PBE calculations in VASP gave the Drude plasma energy, basal-plane product of resistivity and mean free path and formation energy listed here for 6 crystals that contain platinum.

| crystal | Drude plasma energy (eV) | basal-plane product of resistivity and mean free path (×10⁻¹⁶ Ω m²) | formation energy (eV/atom) |
|---|---|---|---|
| NiPt (P4/mmm) | 6.9 | 5.0 | −0.0989 |
| CuPt (R-3m) | 6.8 | 6.9 | −0.1643 |
| PdPt (P-3m1) | 6.5 | 3.9 | 0.0308 |
| Fe2PdPt (I4/mmm) | 6.0 | 7.6 | −0.1492 |
| NiCu2Pt (P3m1) | 5.6 | 6.4 | 0.0028 |
| MnFe2Pt (P3m1) | 4.6 | 5.6 | 0.1797 |

The highest formation energy belongs to MnFe2Pt at 0.1797 eV/atom, the lowest formation energy to CuPt at −0.1643 eV/atom. Formation energy and basal-plane product of resistivity and mean free path mostly run opposite: a higher formation energy usually comes with a smaller basal-plane product of resistivity and mean free path. Fe2PdPt and CuPt are an exception. With −0.1492 eV/atom against −0.1643 eV/atom, Fe2PdPt has the higher formation energy, yet its basal-plane product of resistivity and mean free path of 7.6 ×10⁻¹⁶ Ω m² is larger than the 6.9 ×10⁻¹⁶ Ω m² of CuPt.